The table below lists the density of states near the Fermi level, defect formation energy and maximum shift of a host atom of 11 nitrogen interstitials, all calculated with PBEsol in VASP.

```
crystal,crystal structure,defect,DOS within 0.4 eV of the Fermi level (states/eV per atom),defect formation energy (eV),max. shift of a host atom (Å)
Mg,fcc,"N interstitial, cell of 28 atoms",0.463,-1.37,0.073
Co,fcc,"N interstitial, cell of 28 atoms",1.120,-0.11,0.085
Hf2S,P6_3/mmc,"N interstitial, cell of 25 atoms",0.398,-3.92,0.098
ZrNbCN,P3m1,"N interstitial, cell of 37 atoms",0.250,2.65,0.224
SrAl4,I4/mmm,"N interstitial, cell of 26 atoms",0.266,-1.12,0.324
Al3CuPt,P3m1,"N interstitial, cell of 31 atoms",0.207,-0.16,0.327
TaVC2,P4/mmm,"N interstitial, cell of 33 atoms",0.437,3.64,0.372
ZrB2,P6/mmm,"N interstitial, cell of 25 atoms",0.171,3.39,0.436
Ta2Nb3WC3N3,P31m,"N interstitial, cell of 37 atoms",0.314,3.02,0.646
ZrHfN2,P-6m2,"N interstitial, cell of 37 atoms",0.238,2.83,0.656
IrO2,P4_2/mnm,"N interstitial, cell of 25 atoms",0.439,3.62,1.260
```

Looking down the columns, crystals with a larger maximum shift of a host atom usually also show a higher defect formation energy. For the N interstitial in ZrHfN2 and the N interstitial in TaVC2, the maximum shift of a host atom is 0.656 Å and 0.372 Å, and the defect formation energy is 2.83 eV and 3.64 eV. Here the crystal with the larger maximum shift of a host atom has the lower defect formation energy, against the tendency. Another exception: the N interstitial in SrAl4 has a larger maximum shift of a host atom than the N interstitial in Co (0.324 Å against 0.085 Å), but its defect formation energy is lower, -1.12 eV compared with -0.11 eV. In this set, the N interstitial in TaVC2 has the highest defect formation energy, 3.64 eV, and the N interstitial in Hf2S the lowest, -3.92 eV. The mean defect formation energy is 3.10 eV for the 3 crystals that contain carbon and 0.40 eV for all the others. The defect energies are for neutral defects, with atoms taken from or given to the pure elements.